### Crystals of space group P1, mean nearest-neighbour distance, minimum direct gap and effective electron mass

I ran PBEsol calculations in the unnamed plane-wave code on 15 crystals of space group P1 to get their mean nearest-neighbour distance, minimum direct gap and effective electron mass. The table gives the results.

```
crystal        mean nearest-neighbour distance (Å)  minimum direct gap (eV)  electron mass (mₑ)
Al2Ga3InAs4P2                               2.4086                    0.989               0.079
ZnBe2Cd3O6                                  1.8108                    0.674               0.181
Zn2HgS3                                     2.3502                    1.012               0.178
ZrHf2Sn3N8                                  2.0425                    1.178               0.270
Na2H6SeSO10                                 1.3546                    4.047               0.869
TaNbS5                                      2.3761                    0.473               0.567
ScAlGa4In2S12                               2.3614                    1.192               0.214
ZrHf2Ge3N8                                  1.8940                    2.300               1.304
Ge3Se4O2                                    2.0532                    1.500               0.330
Si3GeSeN4O                                  1.7701                    3.588               0.682
AlInCu2SeS3                                 2.3110                    0.622               0.118
ScInSiGeO7                                  1.7574                    3.336               0.431
Si3SnO8                                     1.6495                    3.803               0.861
Si3CO8                                      1.5197                    5.851               0.586
ZnBe2Cd3S6                                  2.2237                    1.907               0.201
```

On the whole, the minimum direct gap is smaller where the mean nearest-neighbour distance is larger. An exception I find is ScAlGa4In2S12, whose mean nearest-neighbour distance (2.3614 Å) is larger than that of ZnBe2Cd3O6 (1.8108 Å) while its minimum direct gap (1.192 eV) is larger than that of ZnBe2Cd3O6 (0.674 eV). In this set the minimum direct gap is smallest for TaNbS5 (0.473 eV) and largest for Si3CO8 (5.851 eV). Mean minimum direct gap: 4.144 eV over the 4 crystals that contain silicon, 1.445 eV over the rest.